# Calculated densities of states near the Fermi level of crystals that contain barium

For 11 crystals that contain barium, the densities of states near the Fermi level were calculated with WC using GPAW 26.7.0, and the results are collected below. The structures had been relaxed with PBEsol before these calculations. Unlike the calculated columns, the mean atomic mass comes from the formula.

```
crystal             mean atomic mass (u)  DOS within 0.2 eV of the Fermi level (states/eV per atom)
BaNi2As2 (C2/m)                    80.91                                                       0.69
BaIn4 (I4/mmm)                    119.32                                                       0.26
BaPd2As2 (P4/mmm)                 100.00                                                       0.43
BaMn2Sb2 (I4/mmm)                  98.15                                                       0.89
BaB3C5 (Amm2)                      25.54                                                       0.07
Ba2NbBiO6 (P4/mmm)                 67.25                                                       0.13
BaPd2Bi2 (P4/mmm)                 153.63                                                       0.48
BaPb (Cmcm)                       172.26                                                       0.42
BaSn (Cmcm)                       128.02                                                       0.41
Ba2NiPtSe6 (P-3m1)                100.23                                                       0.40
BaCu2AsP (I4mm)                    74.06                                                       0.47
```

Of all entries, BaMn2Sb2 has the highest density of states near the Fermi level, at 0.89 states/eV per atom, and BaB3C5 the lowest density of states near the Fermi level, at 0.07 states/eV per atom. The values of mean atomic mass scatter without a clear dependence on density of states near the Fermi level.